**Crystals of three elements: elastic constant C11 and elastic constant C13**

This table holds calculated elastic constant C11 and elastic constant C13 for 12 crystals of three elements. The method was PBE, run in VASP. Bear in mind that the mean atomic mass is not a computed value. The formula fixes it.

```
crystal  structure  C11 (GPa)  C13 (GPa)  mean atomic mass (u)
Co2RhRu     P4/mmm        433      178.6                 80.46
ZrVN2        P-6m2        444      147.7                 42.55
NbNiSi    P4_2/mmc        228      119.2                 59.89
ZrTiN2      P4/mmm        462      115.2                 41.78
TaNbB2      P4/mmm        448       87.9                 73.87
AlGa2P3      I-4m2        154       55.1                 43.23
In2SbP       P-4m2         82       34.9                 95.59
AuPS4          I-4         51       21.1                 59.36
NaMgSb      P4/nmm         62       14.8                 56.35
Na3ICl2      P-3m1         36       13.5                 44.46
CsRbH2        R-3m         20        5.7                 55.10
Cs2IF       P4/mbm         17        4.1                102.93
```

The highest elastic constant C13 belongs to Co2RhRu, with 178.6 GPa. The lowest elastic constant C13 belongs to Cs2IF, with 4.1 GPa. Crystals with a higher elastic constant C13 tend to have a higher elastic constant C11 as well. The rule is not strict. Compare Co2RhRu and ZrTiN2. Co2RhRu has the higher elastic constant C13, 178.6 GPa against 115.2 GPa. But its elastic constant C11, 433 GPa, is lower than the 462 GPa of ZrTiN2.